**Films with (110) faces: minimum direct gap, ionisation energy and electron affinity**

Using SIESTA and vdW-DF-C09, the minimum direct gap, ionisation energy and electron affinity were calculated for 8 films with (110) faces. The results are tabulated below. Structural relaxation was carried out beforehand with PBEsol, and the resulting structures were used without further change.

\begin{tabular}{lrrrrr}
\hline
crystal & crystal structure & film & minimum direct gap (eV) & ionisation energy (eV) & electron affinity (eV) \\
\hline
RbInS2(110) & I-42d & 5.2 Å & 2.8 & 4.7 & 1.8 \\
Ga2AsP(110) & – & 8 Å, As at the surface & 1.6 & 5.0 & 4.0 \\
Ga2PN(110) & – & 8 Å, N at the surface & 0.2 & 5.0 & 4.9 \\
Sc3In2N5(110) & I4/mmm & 6.8 Å & 0.8 & 4.0 & 3.3 \\
ZrHfO4(110) & I4\_1/a & 3.6 Å & 3.7 & 6.1 & 2.5 \\
ScAuSn(110) & half-Heusler & 4.5 Å & 0.4 & 4.0 & 3.6 \\
GaP(110) & zinc blende & 5.8 Å & 0.8 & 5.3 & 5.0 \\
Rb3I2Br(110) & P4/mmm & 12.1 Å & 3.6 & 4.8 & 1.2 \\
\hline
\end{tabular}

There is a general tendency for the electron affinity to decrease as the minimum direct gap increases, with some departures from it. The trend does not hold for Ga2AsP(110) and Sc3In2N5(110). Although the minimum direct gap of Ga2AsP(110) is larger (1.6 eV compared with 0.8 eV), its electron affinity of 4.0 eV is larger than the 3.3 eV of Sc3In2N5(110). A mean electron affinity of 4.6 eV is found for the 3 crystals that contain gallium, against 2.5 eV for all other entries.